# The distance to the site's neighbours and substitution energy of point defects in crystals that contain strontium

The table lists the distance to the site's neighbours and substitution energy of 7 point defects in crystals that contain strontium. All values were calculated with r2SCAN in VASP.

| crystal | crystal structure | defect | mean distance to neighbours (Å) | substitution energy (eV) |
|---|---|---|---|---|
| SrC2 | I4/mmm | Y-doped, cell of 24 atoms | 2.7503 | -0.18 |
| Sr3V2O8 | R-3m | Mo-doped, cell of 26 atoms | 1.8164 | 3.30 |
| SrCu4As2 | R-3m | Y-doped, cell of 28 atoms | 3.2409 | -0.10 |
| SrAl2Si2 | P-3m1 | Zn-doped, cell of 30 atoms | 2.5473 | 0.49 |
| SrCu2As2 | I4/mmm | Zn-doped, cell of 25 atoms | 2.5131 | 0.01 |
| Sr2SnS4 | Ama2 | Ga-doped, cell of 28 atoms | 2.2949 | 0.81 |
| SrAgAs | P6_3/mmc | Cd-doped, cell of 24 atoms | 2.6626 | 0.86 |

The substitution energy of Mo-doped Sr3V2O8 is 3.30 eV, the highest in the table. The substitution energy of Y-doped SrC2 is -0.18 eV, the lowest. Crystals with a higher substitution energy mostly have a smaller distance to the site's neighbours. There are exceptions. Cd-doped SrAgAs and Zn-doped SrCu2As2 go against this tendency. The substitution energy of Cd-doped SrAgAs is higher, 0.86 eV against 0.01 eV. Yet its distance to the site's neighbours is larger, 2.6626 Å against 2.5131 Å. Only neutral defects are considered. Atoms removed or added are exchanged with the pure elements.